Below are 9 crystals of space group P6_3/mmc with their minimum direct gap and mean nearest-neighbour distance. Each value was computed in GPAW 26.7.0 at the r2SCAN level.

| crystal | minimum direct gap (eV) | mean nearest-neighbour distance (Å) |
|---|---|---|
| Na3Bi | 0.30 | 3.1768 |
| InTlS2 | 1.70 | 2.7877 |
| AlTlS2 | 1.81 | 2.6321 |
| CaTe | 2.90 | 3.1171 |
| AlInO3 | 3.36 | 1.9398 |
| RbCdBr3 | 3.44 | 2.9866 |
| MgHCl | 3.75 | 2.0253 |
| SrHCl | 4.19 | 2.6275 |
| MgCN2 | 4.59 | 1.4666 |

- In most cases, where the mean nearest-neighbour distance is larger, the minimum direct gap is smaller.
- CaTe goes against this. Its mean nearest-neighbour distance is larger than that of InTlS2 (3.1171 Å against 2.7877 Å). Yet its minimum direct gap is larger (2.90 eV against 1.70 eV).
- The mean nearest-neighbour distance hardly separates Na3Bi (3.1768 Å) from CaTe (3.1171 Å). The minimum direct gap does, at 0.30 eV and 2.90 eV.